Listed below are 9 crystals of space group P3m1 that contain molybdenum together with their lattice parameter a, density of states near the Fermi level and formation energy. These quantities were computed with PBEsol, and the calculations were run in CP2K.

<table>
<tr><th>crystal</th><th>a (Å)</th><th>DOS within 0.2 eV of the Fermi level (states/eV per atom)</th><th>formation energy (eV/atom)</th></tr>
<tr><td>Re7Mo3</td><td>2.7484</td><td>1.0</td><td>0.1519</td></tr>
<tr><td>WMoN2</td><td>2.9022</td><td>0.6</td><td>-0.3421</td></tr>
<tr><td>WMoSiB</td><td>2.9608</td><td>0.7</td><td>-0.1334</td></tr>
<tr><td>TiMoC</td><td>2.9960</td><td>0.6</td><td>-0.5189</td></tr>
<tr><td>Ti2MoCN2</td><td>3.0075</td><td>0.5</td><td>-1.2502</td></tr>
<tr><td>Ta3MoC2</td><td>3.0852</td><td>0.3</td><td>-0.5796</td></tr>
<tr><td>Hf2MoCN2</td><td>3.1747</td><td>0.4</td><td>-1.3259</td></tr>
<tr><td>Zr2MoCN2</td><td>3.2084</td><td>0.4</td><td>-1.2402</td></tr>
<tr><td>TaNbMo2P4</td><td>3.2606</td><td>0.4</td><td>-0.8657</td></tr>
</table>

Of all the entries, TaNbMo2P4 shows the largest lattice parameter a (3.2606 Å), while Re7Mo3 shows the smallest lattice parameter a (2.7484 Å). A larger lattice parameter a is, for the most part, accompanied by a lower density of states near the Fermi level.

Zr2MoCN2 and Ta3MoC2 do not follow the tendency. The lattice parameter a is 3.2084 Å for Zr2MoCN2 and 3.0852 Å for Ta3MoC2, so larger for Zr2MoCN2, while the density of states near the Fermi level of Zr2MoCN2 (0.4 states/eV per atom) is higher than that of Ta3MoC2 (0.3 states/eV per atom). In the series Ti2MoCN2 3.0075 Å, Zr2MoCN2 3.2084 Å, Hf2MoCN2 3.1747 Å, a single element is replaced by the next one down its group of the periodic table, but the lattice parameter a neither rises nor falls consistently.